The table below collects the change in volume per atom and distance to the site's neighbours of 9 point defects in crystals that contain selenium, all of which were calculated with PBE in CP2K.

```
crystal,crystal structure,defect,change in volume (%),mean distance to neighbours (Å)
HgCdSe2,Pmn2_1,6.25% Bi,1.792,2.86
ZnCdSe2,P3m1,"Ga-doped, cell of 32 atoms",1.372,2.61
Sn3Te2Se,P-3m1,"Sb-doped, −0.75% biaxial strain in the (0001) plane, cell of 24 atoms",0.897,3.08
Zn3Hg3TeSe5,P3m1,6.67% Bi,0.873,2.85
Ir2Se3,Pbcn,6.25% Co,-0.636,2.47
Sn2Pb5Se3S4,Imm2,12.5% P,-0.847,2.92
SnPbSe2,R-3m,"In-doped, cell of 28 atoms",-0.853,3.05
LuTlSe2,R-3m,12.5% P,-1.990,2.78
Zn3Cd2Te3Se2,R3m,16.7% P,-3.624,2.53
```

The distance to the site's neighbours offers little guidance as to the change in volume per atom here, since the two show no clear connection across the table. Within this set, Sb-doped Sn3Te2Se has the largest distance to the site's neighbours, at 3.08 Å, whereas Ir2Se3 with 6.25% Co has the smallest distance to the site's neighbours, at 2.47 Å.